**Calculated minimum optical phonon frequency and formation energy for crystals of three elements**

For this report, 7 crystals of three elements were studied. Their minimum optical phonon frequency and formation energy, as calculated with PBE in the unnamed plane-wave code, are shown in the table.

```
crystal	structure	min. optical phonon at Γ (cm⁻¹)	formation energy (eV/atom)
Sc3InO6	R-3	116.81	-3.00
AlGaO3	R-3	167.43	-2.38
Rb2TiCl6	Fm-3m	22.82	-1.87
Sc3AlN4	P4/mmm	-65.69	-1.63
ZrW5N6	P-31m	82.38	-0.37
InAgO	C2/m	-44.39	-0.32
GaInTe3	P6_3/mmc	-97.22	-0.10
```

In most cases, a crystal with a higher formation energy has a lower minimum optical phonon frequency. An exception is AlGaO3: its formation energy is higher than that of Sc3InO6 (-2.38 eV/atom against -3.00 eV/atom), yet its minimum optical phonon frequency is higher (167.43 cm⁻¹ against 116.81 cm⁻¹). The 3 crystals that contain oxygen have a mean minimum optical phonon frequency of 79.95 cm⁻¹, while the others have a mean minimum optical phonon frequency of -14.43 cm⁻¹. The table uses negative numbers to mark imaginary phonon frequencies. When such a frequency appears, the structure cannot be stable in this form.